Calculated values of lattice parameter b and mean nearest-neighbour distance are given below for 7 crystals of space group Pnnm that contain selenium. All were obtained with PBE in GPAW.

| crystal | b (Å) | mean nearest-neighbour distance (Å) |
|---|---|---|
| FeSe2 | 5.787 | 2.3716 |
| CoSe2 | 5.826 | 2.4002 |
| FeHSe2 | 5.913 | 1.8892 |
| RuSe2 | 6.012 | 2.4726 |
| OsSe2 | 6.013 | 2.4740 |
| CuSe2 | 6.242 | 2.4394 |
| VSe2 | 6.298 | 2.4884 |

The lattice parameter b and the mean nearest-neighbour distance tend to rise together, with a larger lattice parameter b usually accompanied by a larger mean nearest-neighbour distance. One departure from this is found for FeHSe2 compared with FeSe2. The lattice parameter b is larger for FeHSe2 (5.913 Å against 5.787 Å), but the mean nearest-neighbour distance is smaller (1.8892 Å against 2.3716 Å). Values of the mean nearest-neighbour distance range from 1.8892 Å for FeHSe2 to 2.4884 Å for VSe2.